### A comparison of work function and density of states near the Fermi level among films with (100) faces that contain germanium

Using PBEsol calculations run in Quantum ESPRESSO 7.5, the work function and density of states near the Fermi level were determined for 9 films with (100) faces that contain germanium. The results are shown below.

\begin{tabular}{lrrrr}
\hline
crystal & crystal structure & film & work function (eV) & DOS within 0.2 eV of the Fermi level (states/eV per atom) \\
\hline
GeC3(100) & Imm2 & 4.2 Å & 5.02 & 0.203 \\
Ni3Si2Ge(100) & – & 8 Å, Ge at the surface & 4.76 & 0.561 \\
RhGe(100) & Pnma & 8.5 Å & 4.74 & 0.661 \\
CdGeTe2(100) & – & 12 Å, Cd at the surface & 4.68 & 0.359 \\
Ru2SiGe(100) & Pmn2\_1 & 8.9 Å & 4.60 & 0.826 \\
Nb3Si3GeAs2(100) & – & 10 Å, Ge at the surface & 4.56 & 0.550 \\
TaMoSi2Ge2(100) & – & 8 Å, Ge at the surface & 4.24 & 0.596 \\
TiNbGe2(100) & Cmmm & 5.4 Å & 4.20 & 1.056 \\
Ti3AlGaGe(100) & – & 8 Å, Ge at the surface & 3.96 & 1.010 \\
\hline
\end{tabular}

On the whole, the work function runs against the density of states near the Fermi level, with crystals of higher density of states near the Fermi level mostly showing a smaller work function. A counterexample is provided by RhGe(100), whose density of states near the Fermi level of 0.661 states/eV per atom is higher than the 0.550 states/eV per atom of Nb3Si3GeAs2(100), while its work function of 4.74 eV is larger than that of Nb3Si3GeAs2(100), which is 4.56 eV. The work function ranges from 3.96 eV for Ti3AlGaGe(100) to 5.02 eV for GeC3(100).